Below are ionisation energy and electron affinity of 8 films with (001) faces. We calculated them with ABINIT at the PBEsol level.

\begin{tabular}{lrrrr}
\hline
crystal & crystal structure & film & ionisation energy (eV) & electron affinity (eV) \\
\hline
LiF(001) & – & 10 Å, Li at the surface & 7.669 & 0.726 \\
HfO2(001) & P2\_1/c & 5.2 Å & 7.181 & 2.886 \\
Hf2SO3(001) & – & 10 Å, S at the surface & 6.886 & 4.262 \\
Hf2SeO3(001) & – & 10 Å, Se at the surface & 6.247 & 4.110 \\
AlN(001) & rock salt & 4.0 Å & 5.032 & 1.988 \\
Si(001) & diamond & 12.2 Å, H-capped & 4.944 & 3.968 \\
CaO(001) & – & 14 Å, Ca at the surface & 4.122 & 1.047 \\
Sc4InN5(001) & I4/m & 4.5 Å & 3.939 & 2.516 \\
\hline
\end{tabular}

The table shows no clear link between electron affinity and ionisation energy.